## Worked example with films with (111) faces: surface energy and mean nearest-neighbour distance

Here we look at 7 films with (111) faces. For each one, the table gives the surface energy and mean nearest-neighbour distance as calculated with MEAM using LAMMPS 22 Jul 2025.

```
crystal     crystal structure    film  surface energy (J/m²)  mean nearest-neighbour distance (Å)
Ag(111)                   fcc  16.8 Å                  0.833                                 2.86
Pd(111)                   fcc  13.7 Å                  1.434                                 2.74
MnNi3(111)         Cu3Au type   6.2 Å                  1.559                                 2.49
NiPt3(111)         Cu3Au type   9.0 Å                  1.683                                 2.67
Rh(111)                   fcc   6.5 Å                  2.601                                 2.69
Fe(111)                   bcc   4.1 Å                  2.632                                 2.37
W(111)                    bcc   7.4 Å                  4.020                                 2.60
```

Next, compare surface energy and mean nearest-neighbour distance. In this table, a higher surface energy usually goes along with a smaller mean nearest-neighbour distance. Not every pair follows it. Compare Rh(111) and MnNi3(111): the surface energy of Rh(111) is 2.601 J/m², that of MnNi3(111) is 1.559 J/m², but for the mean nearest-neighbour distance we find 2.69 Å for Rh(111) and 2.49 Å for MnNi3(111), so the mean nearest-neighbour distance of Rh(111) is larger. Looking down the column, W(111) has the highest surface energy in the table (4.020 J/m²), while Ag(111) has the lowest (0.833 J/m²).